Computed outward shift of the neighbours and defect formation energy of point defects in crystals that contain silicon

In VASP 6.6.1, we ran r2SCAN calculations on 17 point defects in crystals that contain silicon. The table holds the resulting outward shift of the neighbours and defect formation energy.

\begin{tabular}{lrrrr}
\hline
crystal & crystal structure & defect & mean outward shift of neighbours (Å) & defect formation energy (eV) \\
\hline
SiC & P3m1 & C vacancy (site 2 of 3), cell of 23 atoms & 0.260 & 3.34 \\
Si5Ge & Cmc2\_1 & Si-on-Ge antisite, cell of 36 atoms & -0.035 & -0.18 \\
W3MoSi6Ge2 & Pm & Si vacancy (next to 4 Ge, 1 Mo, 1 Si and 4 W), cell of 23 atoms & -0.026 & 2.22 \\
Si3GeO8 & C2 & Si vacancy (site 2 of 2), cell of 23 atoms & -0.221 & 16.63 \\
Si3Ge3N8 & R-3m & N vacancy (next to 3 Ge and 1 Si), cell of 27 atoms & 0.002 & 4.24 \\
HfTi3Ni4Si4 & P-43m & Ni-on-Ti antisite, cell of 24 atoms & -0.015 & 3.86 \\
SiS2 & I-42d & S vacancy, cell of 23 atoms & -0.340 & 2.55 \\
Ti2SiGe & Pmmm & Ge-on-Si antisite, cell of 32 atoms & 0.031 & 0.00 \\
Si5GeSn2 & R3m & Si-on-Ge antisite, cell of 32 atoms & -0.034 & 0.06 \\
BeSiAs2 & I-42d & Si-on-Be antisite, cell of 32 atoms & 0.110 & 2.86 \\
Si6GeSn & R3m & Sn vacancy, cell of 31 atoms & -0.238 & 3.38 \\
ZrPtSi & Pnma & Zr vacancy, cell of 23 atoms & -0.031 & 3.93 \\
Si8GeSn3 & P31m & Si vacancy (next to 1 Ge and 3 Sn), cell of 35 atoms & -0.312 & 1.23 \\
Si5GeC4 & Cm & Si vacancy (site 4 of 5), cell of 29 atoms & 0.356 & 4.26 \\
Si5C3 & P-43m & C-on-Si antisite (next to 4 Si), cell of 32 atoms & -0.250 & -3.37 \\
Si3GeSn2 & P3m1 & Ge-on-Si antisite (next to 3 Si and 1 Sn), cell of 24 atoms & 0.042 & -0.15 \\
Si5Ge4Sn3C4 & P3m1 & C vacancy (site 1 of 4), cell of 47 atoms & -0.127 & 0.54 \\
\hline
\end{tabular}

If you sort the crystals by outward shift of the neighbours, the defect formation energy column shows no clear pattern.

Each defect is neutral. Atoms added or removed are exchanged with the pure elements, and the energies are given on that basis.